## Crystals of two elements: density of states near the Fermi level, shear modulus and volume per atom

Table of density of states near the Fermi level, shear modulus and volume per atom for 15 crystals of two elements. The calculations were done in CP2K with optB88-vdW.

```
crystal   structure  DOS within 0.2 eV of the Fermi level (states/eV per atom)  shear modulus (GPa)  volume per atom (Å³)
ScPt      CsCl type                                                        0.6                   43                  17.9
Zr2Pd        I4/mmm                                                        0.7                   47                  20.3
MoP         WC type                                                        0.4                  133                  14.7
AlP       rock salt                                                        0.3                   51                  16.5
SiGe      NiAs type                                                        0.4                   24                  19.3
RuSe2     CdI2 type                                                        1.4                   20                  20.5
PdGe      NiAs type                                                        0.4                   25                  17.8
ReO3      ReO3 type                                                        0.2                  129                  13.3
LaAg      CsCl type                                                        1.2                   14                  28.3
TaP       rock salt                                                        0.7                   82                  16.3
OsO3      ReO3 type                                                        0.4                  120                  13.2
ScAg      CsCl type                                                        0.9                   31                  20.2
TaAs        WC type                                                        0.2                  103                  17.8
ScPd3    Cu3Au type                                                        0.7                   63                  16.0
LaS       rock salt                                                        0.5                   37                  25.6
```

The shear modulus runs from 14 GPa for LaAg up to 133 GPa for MoP. On the whole, crystals with a higher shear modulus have a smaller volume per atom, though not every pair follows this. Compare Zr2Pd with PdGe: shear modulus is 47 GPa and 25 GPa, volume per atom is 20.3 Å³ and 17.8 Å³. So Zr2Pd has the higher shear modulus but the larger volume per atom.